**Films with (101) faces: work function, surface energy and mean nearest-neighbour distance**

Here are calculated work function, surface energy and mean nearest-neighbour distance for 6 films with (101) faces. The calculations were done with PBEsol in VASP.

<table>
<tr><th>crystal</th><th>crystal structure</th><th>film</th><th>work function (eV)</th><th>surface energy (J/m²)</th><th>mean nearest-neighbour distance (Å)</th></tr>
<tr><td>TlNi2Se2(101)</td><td>I4/mmm</td><td>7.3 Å</td><td>4.8</td><td>0.474</td><td>2.36</td></tr>
<tr><td>Sn(101)</td><td>I4_1/amd</td><td>22.7 Å</td><td>4.1</td><td>0.563</td><td>2.95</td></tr>
<tr><td>CrSb2(101)</td><td>I4/mcm</td><td>4.2 Å</td><td>4.0</td><td>0.681</td><td>2.89</td></tr>
<tr><td>HfWO4(101)</td><td>P4/mmm</td><td>5.7 Å</td><td>3.8</td><td>1.095</td><td>2.08</td></tr>
<tr><td>SrFe2As2(101)</td><td>I4/mmm</td><td>7.4 Å</td><td>3.5</td><td>1.371</td><td>2.43</td></tr>
<tr><td>Zr2Ir(101)</td><td>I4/mcm</td><td>6.4 Å</td><td>3.9</td><td>2.003</td><td>2.65</td></tr>
</table>

I see a general tendency for a larger work function to go with a lower surface energy. One case against the trend: for Zr2Ir(101) the work function is 3.9 eV and the surface energy is 2.003 J/m², for HfWO4(101) the work function is 3.8 eV and the surface energy is 1.095 J/m². The larger work function here comes with the higher surface energy. Surface energy ranges from 0.474 J/m² for TlNi2Se2(101) up to 2.003 J/m² for Zr2Ir(101).